## A table of crystals that contain vanadium with volume per atom and formation energy

Here are 12 crystals that contain vanadium. We calculated their volume per atom and formation energy with PBE+U, using VASP 6.6.1.

| crystal | volume per atom (Å³) | formation energy (eV/atom) |
|---|---|---|
| VNi3AsO8 (C2/m) | 11.03 | -1.71 |
| VCr2InO8 (C2/m) | 16.06 | -1.82 |
| Li3VNi2O6 (C2/m) | 9.10 | -1.94 |
| SrV2Ru2O9 (Cmc2_1) | 12.45 | -1.99 |
| V2AsO5 (I4_1/amd) | 12.83 | -2.10 |
| Li2V2ZnO7 (P-42_1m) | 15.77 | -2.27 |
| BaLi2V2O7 (Cmcm) | 10.98 | -2.52 |
| Sr4VCoO8 (Pmmn) | 13.61 | -2.72 |
| Nb2VO6 (P4_2/mnm) | 12.13 | -2.88 |
| Sm2VSbO7 (Imma) | 13.06 | -3.05 |
| Mg2Ta2VO8 (C2/c) | 11.66 | -3.13 |
| CsV3F10 (Pmma) | 14.16 | -3.20 |

For the volume per atom, the two ends are VCr2InO8 at 16.06 Å³ and Li3VNi2O6 at 9.10 Å³. Compare the volume per atom with the formation energy. There's no clear pattern in this table. Here's a pair worth a look. Volume per atom: 12.83 Å³ for V2AsO5, 13.06 Å³ for Sm2VSbO7. Close. Formation energy: -2.10 eV/atom and -3.05 eV/atom. Not close.